**Computed band gap and surface energy for films with (11-20) faces**

The table below lists 17 films with (11-20) faces with their band gap and surface energy, all calculated with PBE in VASP.

| crystal | crystal structure | film | band gap (eV) | surface energy (J/m²) |
|---|---|---|---|---|
| Sc4GaIn(11-20) | P-6m2 | 9.9 Å | 0.00 | 1.1 |
| MoN(11-20) | P6_3/mmc | 7.1 Å | 0.00 | 2.3 |
| CoCu(11-20) | WC type | 6.2 Å | 0.00 | 1.9 |
| ScVC2(11-20) | R-3m | 7.7 Å | 0.00 | 2.5 |
| HfTiCN(11-20) | R3m | 6.3 Å | 0.00 | 3.0 |
| HfNb2VC4(11-20) | R3m | 4.7 Å | 0.00 | 3.2 |
| Ga2SbAs(11-20) | R3m | 6.4 Å | 0.16 | 0.5 |
| GaInN2(11-20) | R3m | 5.1 Å | 0.55 | 1.3 |
| GaIn3As4(11-20) | R3m | 10.8 Å | 0.63 | 0.4 |
| Al2InN3(11-20) | P3m1 | 8.1 Å | 1.03 | 1.5 |
| Mg2ZnCdO4(11-20) | R3m | 6.2 Å | 1.16 | 1.3 |
| Al5AsP4(11-20) | R3m | 7.9 Å | 1.33 | 0.8 |
| InAuTe2(11-20) | P3m1 | 4.6 Å | 1.60 | 0.1 |
| Zn2CdTe3(11-20) | P3m1 | 6.7 Å | 1.63 | 0.2 |
| NaBiSeS(11-20) | R3m | 8.3 Å | 1.75 | 0.3 |
| PbSbAsO6(11-20) | P312 | 5.2 Å | 2.71 | 0.6 |
| Li4BrCl3(11-20) | R-3m | 3.7 Å | 4.94 | 0.2 |

There is a tendency for the band gap to be smaller where the surface energy is higher. Mg2ZnCdO4(11-20) has a higher surface energy than Ga2SbAs(11-20) (1.3 J/m² vs. 0.5 J/m²), yet the band gap of Mg2ZnCdO4(11-20) is larger: 1.16 eV vs. 0.16 eV. The comparison of Al2InN3(11-20) with Sc4GaIn(11-20) likewise goes against the trend. The surface energy of Al2InN3(11-20) is higher (1.5 J/m² vs. 1.1 J/m²), yet the band gap of Al2InN3(11-20) is larger (1.03 eV vs. 0.00 eV). Of these crystals, 3 contain carbon. Their mean surface energy is 2.9 J/m², while the others have a mean of 0.9 J/m². InAuTe2(11-20) sits at the low end with a surface energy of 0.1 J/m², and HfNb2VC4(11-20) at the high end with 3.2 J/m².